### Crystals that contain oxygen and their calculated c-axis phonon-limited electron mobility at 300 K, density, isotopically pure lattice thermal conductivity at 300 K and mean nearest-neighbour distance

We take 7 crystals that contain oxygen and compare their c-axis phonon-limited electron mobility at 300 K, density, isotopically pure lattice thermal conductivity at 300 K and mean nearest-neighbour distance, calculated with r2SCAN using VASP. Mobilities combine HSE06 bands (VASP) with GGA electron–phonon couplings (Quantum ESPRESSO).

```
crystal  structure  c-axis phonon-limited electron mobility at 300 K (cm²/(V s))  density (g/cm³)  lattice thermal conductivity at 300 K, single isotopes (W/(m K))  mean nearest-neighbour distance (Å)
Al2CO        P-4m2                                                         918.4             3.08                                                              54.3                                 1.92
SnO2        rutile                                                         479.2             6.87                                                              49.1                                 2.06
Al2CO        I-42d                                                         363.7             3.05                                                              42.5                                 1.92
MgO       P4_2/mnm                                                         307.4             2.72                                                              88.6                                 1.95
MgZn2O3      P-3m1                                                         282.4             5.85                                                               9.2                                 2.12
Hf2N2O      I4/mmm                                                           2.5             7.76                                                              27.9                                 2.02
Ti2N2O      I4/mmm                                                           1.8             3.28                                                              24.7                                 1.89
```

Al2CO (P-4m2) has the highest c-axis phonon-limited electron mobility at 300 K in the table, 918.4 cm²/(V s), while Ti2N2O has the lowest, 1.8 cm²/(V s). A higher c-axis phonon-limited electron mobility at 300 K usually comes with a higher isotopically pure lattice thermal conductivity at 300 K here, with some exceptions. Take SnO2 and MgO: the c-axis phonon-limited electron mobility at 300 K is higher for SnO2 (479.2 cm²/(V s) against 307.4 cm²/(V s)), but the isotopically pure lattice thermal conductivity at 300 K is lower (49.1 W/(m K) against 88.6 W/(m K)).